**Computed lattice parameter a, shear modulus and bulk modulus: crystals of space group P31m that contain arsenic**

For 11 crystals of space group P31m that contain arsenic, lattice parameter a, shear modulus and bulk modulus were calculated with PET-OMAD-S in UPET and are tabulated below.

```
crystal          a (Å)  shear modulus (GPa)  bulk modulus (GPa)
Al6AsN5         5.6505                88.51                 164
Al3Ga3As5N      6.6442                41.68                  78
Al6As5N         6.6560                41.49                  79
Al6As2PN3       6.0600                37.42                 106
Sr3Zn6SbAs5     7.3371                30.82                  56
Al3Ga5InSb3As6  7.1760                30.51                  58
Al3GaIn5Sb3As6  7.3966                26.02                  53
GaIn5As6        7.3564                25.48                  54
Sr3Zn6Sb3AsP2   7.4010                21.72                  54
In6Sb3AsP2      7.5993                21.22                  49
Sr3Zn6Sb3As2P   7.4463                20.93                  53
```

In6Sb3AsP2 shows the largest lattice parameter a here (7.5993 Å), while Al6AsN5 shows the smallest (5.6505 Å). Where the bulk modulus is higher, the lattice parameter a is usually smaller. Compared with Al3Ga3As5N, Al6As5N has a higher bulk modulus (79 GPa, 78 GPa) and still a larger lattice parameter a (6.6560 Å, 6.6442 Å). Averaged over the 4 crystals that contain nitrogen, the lattice parameter a is 6.2527 Å. For the rest it is 7.3875 Å.